Crystals that contain iron: net spin moment per atom and band gap

We run GPAW with PBE+U on 14 crystals that contain iron and report their calculated net spin moment per atom and band gap in the table. A relaxation with PBE precedes these calculations and fixes the structures.

| crystal | structure | net moment per atom (μB) | band gap (eV) |
|---|---|---|---|
| Fe2TeO6 | P4_2/mnm | 1.105 | 0.000 |
| FeO | rock salt | 2.005 | 0.000 |
| Fe3N4 | Fd-3m | 0.407 | 0.000 |
| NbFeSn2O6 | P4/mmm | 0.500 | 0.360 |
| MnFe4CoO8 | F-43m | 1.999 | 0.463 |
| YFeO3 | R3c | 1.000 | 1.032 |
| LiTiFeO4 | Imm2 | 0.000 | 1.736 |
| LiFeSnO4 | I-4m2 | 0.000 | 2.265 |
| FeF2 | rutile | 1.333 | 2.360 |
| LiFeF4 | Cmmm | 0.833 | 2.743 |
| FeBr2 | rutile | 1.333 | 2.775 |
| FeCl2 | rutile | 1.333 | 3.126 |
| AlGaFeF9 | P3m1 | 0.417 | 3.791 |
| Ga2FeF9 | P-3m1 | 0.417 | 3.817 |

Sorting by the band gap leaves the net spin moment per atom without any clear pattern.

Such calculations cannot settle whether each crystal here can be made, and a few of them exist only on paper.